## Crystals that contain titanium: density and mean nearest-neighbour distance

The table lists 12 crystals that contain titanium. For each one it gives the density and mean nearest-neighbour distance. All values were calculated with vdW-DF-cx in SIESTA.

| crystal | density (g/cm³) | mean nearest-neighbour distance (Å) |
|---|---|---|
| TiBr3Cl (P2) | 3.82 | 2.3863 |
| Ti3Cu (Pm-3n) | 5.70 | 2.5446 |
| TiCo2Sn (Heusler) | 8.64 | 2.6091 |
| TiF4 (I4/mmm) | 3.29 | 1.8527 |
| TiSnF8 (Cmmm) | 4.05 | 1.8925 |
| ZrHfTiSiO8 (Pmm2) | 3.72 | 1.8408 |
| TiVSi2 (Cmmm) | 4.72 | 2.5227 |
| TiO2 (Pbcn) | 4.33 | 1.8723 |
| Sr2TiSnO6 (P4/mmm) | 5.68 | 2.1345 |
| TiVN2 (P4/mmm) | 5.83 | 2.0812 |
| HfTiN2 (P4/mmm) | 9.96 | 2.1917 |
| ZrTiO4 (I-4m2) | 4.36 | 1.9846 |

Compare the density and mean nearest-neighbour distance columns. Mostly, where the density is higher, the mean nearest-neighbour distance is larger too. Compare TiVN2 (density 5.83 g/cm³, mean nearest-neighbour distance 2.0812 Å) with TiBr3Cl (density 3.82 g/cm³, mean nearest-neighbour distance 2.3863 Å). TiVN2 has the higher density, yet the smaller mean nearest-neighbour distance. The mean nearest-neighbour distance is largest for TiCo2Sn (2.6091 Å) and smallest for ZrHfTiSiO8 (1.8408 Å).